# Table of volume per atom and density for crystals that contain titanium

The calculations used PBE as implemented in VASP. They were carried out for 12 crystals that contain titanium. The table gives the resulting volume per atom and density. The mean atomic mass was taken from the formula. The calculations do not affect it.

```json
[
  {"crystal": "TiPt5 (F-43m)", "mean atomic mass (u)": 170.54, "volume per atom (Å³)": 16.61, "density (g/cm³)": 17.05},
  {"crystal": "TiTl (WC type)", "mean atomic mass (u)": 126.12, "volume per atom (Å³)": 21.17, "density (g/cm³)": 9.89},
  {"crystal": "TiMoTe3 (Cmmm)", "mean atomic mass (u)": 105.32, "volume per atom (Å³)": 27.21, "density (g/cm³)": 6.43},
  {"crystal": "Ti4Ta (P-43m)", "mean atomic mass (u)": 74.48, "volume per atom (Å³)": 19.46, "density (g/cm³)": 6.36},
  {"crystal": "TiSn5 (P6/mmm)", "mean atomic mass (u)": 106.90, "volume per atom (Å³)": 28.70, "density (g/cm³)": 6.18},
  {"crystal": "ZrTi2N3 (P-3m1)", "mean atomic mass (u)": 38.16, "volume per atom (Å³)": 10.45, "density (g/cm³)": 6.06},
  {"crystal": "TiGeSe4 (P6/mmm)", "mean atomic mass (u)": 72.73, "volume per atom (Å³)": 20.03, "density (g/cm³)": 6.03},
  {"crystal": "TiGeSe4 (P1)", "mean atomic mass (u)": 72.73, "volume per atom (Å³)": 25.51, "density (g/cm³)": 4.73},
  {"crystal": "Ti2C (rutile)", "mean atomic mass (u)": 35.91, "volume per atom (Å³)": 13.23, "density (g/cm³)": 4.51},
  {"crystal": "Ti4Al (Im-3m)", "mean atomic mass (u)": 43.69, "volume per atom (Å³)": 20.41, "density (g/cm³)": 3.56},
  {"crystal": "Li2TiO2 (P6/mmm)", "mean atomic mass (u)": 18.75, "volume per atom (Å³)": 9.76, "density (g/cm³)": 3.19},
  {"crystal": "NaTiB4 (P6/mmm)", "mean atomic mass (u)": 19.02, "volume per atom (Å³)": 10.04, "density (g/cm³)": 3.15}
]
```

TiSn5 has the largest volume per atom of the table, 28.70 Å³. Li2TiO2 has the smallest, 9.76 Å³. Crystals with a larger volume per atom mostly have a higher mean atomic mass as well. TiGeSe4 (P1) does not fit this pattern when set beside TiPt5. Its volume per atom is larger, 25.51 Å³ against 16.61 Å³. Its mean atomic mass is lower, 72.73 u against 170.54 u.